### Density, effective electron mass, volume per atom and effective hole mass for a set of crystals of two elements

For 8 crystals of two elements, the density, effective electron mass, volume per atom and effective hole mass given here were calculated with rev-vdW-DF2, using CP2K 2026.2.

```
crystal,structure,density (g/cm³),electron mass (mₑ),volume per atom (Å³),hole mass (mₑ)
CO2,P4_12_12,3.19,1.003,7.6,1.43
Cu2O,Pn-3m,5.98,0.944,13.2,0.40
GeO2,P4_12_12,3.96,0.430,14.6,2.53
AlP,wurtzite,2.31,0.320,20.8,0.43
WSe2,P6_3/mmc,9.02,0.507,21.0,0.87
SiGe,zinc blende,3.80,0.269,22.0,0.13
InP,zinc blende,4.59,0.027,26.4,0.07
InCl,I4/mmm,3.68,0.423,33.9,0.62
```

For the crystals listed, the density and the effective hole mass appear to be unrelated in any clear way.